This brief collects calculated values of gap between filled and empty levels, defect formation energy, outward shift of the neighbours and maximum shift of a host atom for 12 selenium vacancies. All calculations were done with PBE in the unnamed plane-wave code.

| crystal | crystal structure | defect | gap between filled and empty levels (eV) | defect formation energy (eV) | mean outward shift of neighbours (Å) | max. shift of a host atom (Å) |
|---|---|---|---|---|---|---|
| ZrSnSe2S2 | – | Se vacancy, sheet, cell of 35 atoms | 0.00 | 0.4 | 0.36 | 0.406 |
| PtSn2Se3S3 | – | Se vacancy (site 1 of 3), sheet, cell of 26 atoms | 0.52 | 1.6 | 0.11 | 0.586 |
| InCuSe2 | I-42d | Se vacancy, cell of 31 atoms | 0.09 | 1.9 | 0.08 | 0.642 |
| LiIn2CuSe4 | I-4 | Se vacancy, cell of 31 atoms | 0.64 | 1.9 | 0.05 | 0.689 |
| Bi2Se2O | – | Se vacancy (4-fold site), sheet, cell of 19 atoms | 0.50 | 1.0 | 0.01 | 0.805 |
| Sc3BiTe3Se2S | – | Se vacancy (next to 2 Bi and 4 Sc), sheet, cell of 19 atoms | 0.13 | 3.0 | 0.00 | 0.415 |
| SrSe | rock salt | Se vacancy, cell of 31 atoms | 0.27 | 4.6 | -0.01 | 0.013 |
| MgZnSe2 | P3m1 | Se vacancy (next to 1 Mg and 3 Zn), cell of 35 atoms | 1.34 | 3.6 | -0.06 | 0.891 |
| Zn4SeS3 | Amm2 | Se vacancy, cell of 47 atoms | 1.65 | 3.1 | -0.20 | 0.702 |
| NaLaSeO | R3m | Se vacancy, cell of 27 atoms | 0.86 | 3.5 | -0.22 | 0.486 |
| Cd2SeS | P3m1 | Se vacancy, cell of 35 atoms | 1.23 | 2.5 | -0.26 | 0.662 |
| ZnCd3Se3S | R3m | Se vacancy, cell of 31 atoms | 1.42 | 2.5 | -0.28 | 0.668 |

The gap between filled and empty levels ranges from 0.00 eV for the Se vacancy in ZrSnSe2S2 to 1.65 eV for the Se vacancy in Zn4SeS3. Crystals with a larger outward shift of the neighbours tend to have a smaller gap between filled and empty levels. For the Se vacancy in PtSn2Se3S3 and the Se vacancy in Sc3BiTe3Se2S, the relation is reversed. The outward shift of the neighbours of the Se vacancy in PtSn2Se3S3 is larger (0.11 Å against 0.00 Å), but its gap between filled and empty levels is larger (0.52 eV against 0.13 eV). The same kind of exception appears for the Se vacancy in LiIn2CuSe4 and the Se vacancy in SrSe. Of the two, the Se vacancy in LiIn2CuSe4 has the larger outward shift of the neighbours, 0.05 Å against -0.01 Å, but its gap between filled and empty levels is larger: 0.64 eV against 0.27 eV for the Se vacancy in SrSe.